The following table summarises the work function and density of states near the Fermi level of 10 films that contain niobium, each calculated with PBE as implemented in VASP 6.6.1. The geometries entering these calculations come from a prior relaxation with PBEsol.

| crystal | crystal structure | film | work function (eV) | DOS within 0.2 eV of the Fermi level (states/eV per atom) |
|---|---|---|---|---|
| NbO(110) | Pm-3m | 4.0 Å | 3.1 | 0.83 |
| NbMoN2(11-20) | P-6m2 | 5.8 Å | 4.2 | 0.55 |
| NbW2Mo2(100) | – | 13 Å, Nb at the surface | 3.7 | 0.71 |
| Ta2NbC3(001) | Immm | 14.2 Å | 4.1 | 0.42 |
| Ti2NbN3(001) | I4/mmm | 6.4 Å | 3.0 | 0.35 |
| NbMo(100) | P2/m | 3.7 Å | 3.8 | 1.14 |
| NbSi2(0001) | P6_422 | 4.4 Å | 4.3 | 0.56 |
| Zr2NbC2N(10-10) | P-3m1 | 11.2 Å | 3.6 | 0.38 |
| NbSiAs(100) | – | 10 Å, As at the surface | 4.4 | 0.41 |
| TaNbN2(11-20) | P-6m2 | 5.9 Å | 4.2 | 0.54 |

We find no clear connection between the work function and the density of states near the Fermi level for these crystals. If the table is split into the 3 crystals that contain molybdenum and the others, the mean density of states near the Fermi level is 0.80 states/eV per atom for the first group and 0.50 states/eV per atom for the second.